Fermi velocities of crystals that contain aluminium

For 10 crystals that contain aluminium the table gives Fermi velocities. The numbers were calculated with RPBE, run in GPAW 26.7.0. We used structures already relaxed with PBE and did not relax them again. Mean atomic mass is read off the composition, so it is not a result of the runs.

\begin{tabular}{lrrr}
\hline
crystal & structure & mean Fermi velocity (×10⁵ m/s) & mean atomic mass (u) \\
\hline
TiAl2Co & P4/mmm & 3.1 & 40.2 \\
AlGaCoRu & P4mm & 3.6 & 64.2 \\
TiTaAlC & R3m & 3.6 & 67.0 \\
HfAl & WC type & 3.7 & 102.7 \\
AlCoAg & I4mm & 4.3 & 64.6 \\
AlNi & Pmmn & 4.4 & 42.8 \\
AlBiAsP & Pmm2 & 5.3 & 85.5 \\
AlSbAsP & Pmm2 & 5.7 & 63.7 \\
Al2NiCu & Cm & 8.1 & 44.1 \\
Al2CuAg & Cm & 9.3 & 56.3 \\
\hline
\end{tabular}

Knowing the mean atomic mass here tells you little about the Fermi velocity. Al2CuAg has the highest Fermi velocity in the table, 9.3 ×10⁵ m/s, while TiAl2Co has the lowest, 3.1 ×10⁵ m/s.